Here are 9 point defects in crystals that contain arsenic, each with its change in volume per atom and distance to the site's neighbours. The numbers come from calculations with GFN1-xTB, run in tblite.

| crystal | crystal structure | defect | change in volume (%) | mean distance to neighbours (Å) |
|---|---|---|---|---|
| Al2GaAs3 | Immm | 10% Si | 0.0 | 2.5448 |
| Al5As2P3 | R3m | S-doped, cell of 40 atoms | 1.2 | 2.4283 |
| Al2Ga3SbAs4 | R3m | Si-doped, cell of 30 atoms | -0.3 | 2.3724 |
| GaIn4As3P2 | R3m | 25% Te | 3.4 | 2.8642 |
| Al4AsP3 | Amm2 | 12.5% Pb | 4.4 | 2.7372 |
| AlGa6As5P2 | R3m | 25% Se | 2.4 | 2.6305 |
| AlAs | zinc blende | Be-doped, cell of 32 atoms | -1.8 | 2.3066 |
| Al2GaAs2P | Cm | 16.7% Te | 2.5 | 2.6473 |
| InAs | zinc blende | 12.5% B | -9.4 | 2.1426 |

GaIn4As3P2 with 25% Te has the largest distance to the site's neighbours in the table. The smallest belongs to InAs with 12.5% B. There is a clear tendency here. The distance to the site's neighbours is usually larger when the change in volume per atom is larger. Compare S-doped Al5As2P3 with Al2GaAs3 with 10% Si. The change in volume per atom is 1.2 % for S-doped Al5As2P3 and 0.0 % for Al2GaAs3 with 10% Si. The distance to the site's neighbours is 2.4283 Å for S-doped Al5As2P3 and 2.5448 Å for Al2GaAs3 with 10% Si. So S-doped Al5As2P3 has the larger change in volume per atom but the smaller distance to the site's neighbours. Crystals that contain phosphorus number 5 here. They have a mean distance to the site's neighbours of 2.6615 Å, while the others have one of 2.3416 Å.